Crystals that contain aluminium: effective hole mass and band gap

Here are the effective hole mass and band gap for 12 crystals that contain aluminium. All values were calculated with PBE, using GPAW. The structures used here come from an earlier relaxation with LDA, not with the method used for these values. Measured band gaps are usually larger than those calculated with PBE.

| crystal | structure | hole mass (mₑ) | band gap (eV) |
|---|---|---|---|
| ScAlO3 | cubic perovskite | 0.6 | 1.482 |
| NbAlPb2O6 | P4/mmm | 0.4 | 0.761 |
| ScAl6Ga3In2P12 | P1 | 0.5 | 1.586 |
| AlInO3 | R3c | 2.7 | 2.667 |
| LaLuAl2O6 | R32 | 0.9 | 4.998 |
| Al3SbAsP | P3m1 | 0.3 | 0.489 |
| AlGaSbAs | R3m | 0.1 | 0.547 |
| Al3InO6 | R3 | 2.0 | 3.939 |
| AlInS3 | P6_3/mmc | 0.8 | 1.272 |
| LaAl2BiO6 | R32 | 1.6 | 2.833 |
| AlGaIn4N6 | P3m1 | 0.2 | 0.373 |
| YAlO3 | R-3 | 1.6 | 4.894 |

Looking down the columns, the crystals with the larger effective hole mass usually also have the larger band gap. AlInO3 and LaLuAl2O6 go against this. The effective hole mass of AlInO3 is larger (2.7 mₑ against 0.9 mₑ), but its band gap is smaller than that of LaLuAl2O6 (2.667 eV against 4.998 eV). For the 7 crystals that contain oxygen, the average effective hole mass is 1.4 mₑ. For all the others it is 0.4 mₑ. The effective hole mass ranges from 0.1 mₑ for AlGaSbAs to 2.7 mₑ for AlInO3.